Calculated gap between filled and empty levels and maximum atomic spin moment for antimony-doped crystals

Below are 6 antimony-doped crystals, each with its gap between filled and empty levels and maximum atomic spin moment as calculated with PBEsol in VASP 6.6.1. Before these calculations, the structures had been relaxed with PBE.

| crystal | crystal structure | defect | gap between filled and empty levels (eV) | max. spin moment of an atom (μB) |
|---|---|---|---|---|
| Si3GeO8 | Immm | Sb-doped, cell of 48 atoms | 0.00 | 0.287 |
| ZrHfGe2O8 | I-4 | Sb-doped, cell of 24 atoms | 0.00 | 0.219 |
| WSiO4 | I-4m2 | Sb-doped, cell of 24 atoms | 0.20 | 0.616 |
| ZrO2 | P4_2/nmc | Sb-doped, cell of 24 atoms | 0.21 | 0.231 |
| Sc2Si2O7 | C2/m | Sb-doped, cell of 33 atoms | 0.54 | 0.197 |
| S | P3_221 | Sb-doped, cell of 27 atoms | 0.61 | 0.303 |

Between the gap between filled and empty levels and the maximum atomic spin moment there is no clear pattern here.